Change in volume per atom and distance to the site's neighbours of tin-doped crystals

We calculated the change in volume per atom and distance to the site's neighbours of 9 tin-doped crystals with PBEsol, using VASP 6.6.1, and collect the values below.

```
crystal       crystal structure                                                              defect  change in volume (%)  mean distance to neighbours (Å)
GaInSbAs                   Pmm2                                          Sn-doped, cell of 32 atoms                 2.099                           2.7606
Ga2AsP                     P3m1                                          Sn-doped, cell of 36 atoms                 2.030                           2.5407
Al5Ga2Sb2As5                R3m                                          Sn-doped, cell of 42 atoms                 1.645                           2.7275
GaAlSb2                    P3m1                                          Sn-doped, cell of 48 atoms                 1.564                           2.8315
Ga2InAs3                  I-4m2                                          Sn-doped, cell of 30 atoms                 1.039                           2.6328
AlGaIn2SbAs3               Pmm2                                          Sn-doped, cell of 32 atoms                 1.003                           2.7039
ScInN2                     P3m1  Sn-doped, −1% biaxial strain in the (0001) plane, cell of 36 atoms                 0.839                           2.0922
CsSbO3         cubic perovskite                                          Sn-doped, cell of 40 atoms                 0.579                           2.1397
InNi2SbO6                    R3                                          Sn-doped, cell of 40 atoms                 0.570                           2.1332
```

Sn-doped GaAlSb2 reaches the largest distance to the site's neighbours in the table (2.8315 Å), while Sn-doped ScInN2 has the smallest (2.0922 Å). In most pairs of crystals, the one with the larger distance to the site's neighbours also has the larger change in volume per atom. Compare Sn-doped GaAlSb2 and Sn-doped Ga2AsP: the distance to the site's neighbours is 2.8315 Å for Sn-doped GaAlSb2 and 2.5407 Å for Sn-doped Ga2AsP, while the change in volume per atom is 1.564 % and 2.030 %. Against the tendency, the change in volume per atom of Sn-doped GaAlSb2 is smaller. Crystals that contain gallium (6 in the table) reach a mean distance to the site's neighbours of 2.6995 Å, compared with 2.1217 Å for the rest. The distance to the site's neighbours barely separates Sn-doped Al5Ga2Sb2As5 (2.7275 Å) from Sn-doped AlGaIn2SbAs3 (2.7039 Å), while the change in volume per atom does: 1.645 % against 1.003 %.